### Mean nearest-neighbour distance and formation energy computed for crystals of two elements

We calculated the mean nearest-neighbour distance and formation energy of 11 crystals of two elements with PBE, using GPAW 26.7.0, and the results are collected in the following table.

| crystal | mean nearest-neighbour distance (Å) | formation energy (eV/atom) |
|---|---|---|
| Ta2O5 (I4/mmm) | 1.9227 | -2.694 |
| GaSn (I-4m2) | 2.8804 | 0.068 |
| Ga5Mo2 (P4/mbm) | 2.7005 | -0.113 |
| InTl (Fd-3m) | 3.4445 | 0.022 |
| Au2S3 (Fdd2) | 2.3840 | 0.087 |
| LuSe (rock salt) | 2.8204 | -1.516 |
| Ge7Sn3 (Cm) | 2.5624 | 0.047 |
| TiSi (Pnma) | 2.4886 | -0.768 |
| Al2Mo (P6/mmm) | 2.6023 | -0.136 |
| CoGe2 (CdI2 type) | 2.4231 | 0.042 |
| In2Cu (I4/mcm) | 2.8119 | -0.011 |

The formation energy and the mean nearest-neighbour distance appear to be unrelated in this table. The mean nearest-neighbour distance is largest for InTl (3.4445 Å) and smallest for Ta2O5 (1.9227 Å).